The table lists 12 crystals that contain tantalum with their maximum zone-centre phonon frequency without LO shift, minimum optical phonon frequency and volume per atom. We calculate all values with EAM in LAMMPS 22 Jul 2025.

| crystal | max. phonon at Γ, no LO shift (cm⁻¹) | min. optical phonon at Γ (cm⁻¹) | volume per atom (Å³) |
|---|---|---|---|
| TiTaAl5Co (P4/mmm) | 302 | 82.7 | 16.04 |
| Ta3Al4Ni2 (C222) | 298 | −29.6 | 15.95 |
| Ta2Co9Mo (R3m) | 296 | 81.5 | 12.20 |
| TiTaCu2Ag (I4mm) | 267 | 73.5 | 15.31 |
| TaW4Mo3 (Cmmm) | 256 | 48.0 | 16.03 |
| Ta2WMo2 (Cm) | 246 | 91.1 | 16.53 |
| TaFe2W (Heusler) | 242 | 156.3 | 13.68 |
| TaCu (WC type) | 238 | 74.5 | 14.31 |
| TaAl (P-3m1) | 219 | −37.2 | 17.68 |
| TaAgW3 (Cm) | 206 | 80.4 | 16.95 |
| TaW (Cmmm) | 199 | 100.8 | 16.77 |
| Ta4Ag (I4/mmm) | 156 | 81.8 | 18.21 |

At the top of the minimum optical phonon frequency scale stands TaFe2W, with 156.3 cm⁻¹. At the bottom stands TaAl, with −37.2 cm⁻¹. In this table the maximum zone-centre phonon frequency without LO shift and the minimum optical phonon frequency show no clear relation. The maximum zone-centre phonon frequency without LO shift of Ta3Al4Ni2 is 298 cm⁻¹. The maximum zone-centre phonon frequency without LO shift of Ta2Co9Mo is 296 cm⁻¹, nearly the same. Yet the minimum optical phonon frequency is −29.6 cm⁻¹ for Ta3Al4Ni2 and 81.5 cm⁻¹ for Ta2Co9Mo. The 3 crystals that contain aluminium have a mean minimum optical phonon frequency of 5.3 cm⁻¹. The others have a mean of 87.5 cm⁻¹.

In this table, a negative frequency marks an imaginary phonon mode. Such a mode means the structure is not stable in this form.